# Calculated Debye temperature, elastic constant C12, density and lattice parameter a for crystals with the fluorite structure

The following table gives the Debye temperature, elastic constant C12, density and lattice parameter a for 10 crystals with the fluorite structure. These values come from r2SCAN calculations carried out in the unnamed plane-wave code.

\begin{tabular}{lrrrr}
\hline
crystal & elastic Debye temperature (K) & C12 (GPa) & density (g/cm³) & a (Å) \\
\hline
ScH2 & 805.59 & 61 & 2.9 & 4.76 \\
YH2 & 529.29 & 59 & 4.3 & 5.20 \\
LiGa2 & 157.29 & 38 & 4.7 & 5.89 \\
NiSi2 & 495.93 & 142 & 4.9 & 5.38 \\
CoSi2 & 562.91 & 159 & 5.1 & 5.31 \\
CdF2 & 331.83 & 74 & 6.4 & 5.39 \\
NiGe2 & 298.60 & 101 & 7.4 & 5.68 \\
PbF2 & 229.27 & 59 & 7.8 & 5.92 \\
PtSn2 & 192.76 & 85 & 10.5 & 6.48 \\
IrSn2 & 220.06 & 102 & 11.0 & 6.37 \\
\hline
\end{tabular}

The highest Debye temperature in the set belongs to ScH2, at 805.59 K, while LiGa2 has the lowest Debye temperature, at 157.29 K. A higher Debye temperature is, in most cases, accompanied by a smaller lattice parameter a. IrSn2 departs from this trend. Its Debye temperature is higher than that of LiGa2 (220.06 K against 157.29 K), yet its lattice parameter a is larger (6.37 Å against 5.89 Å).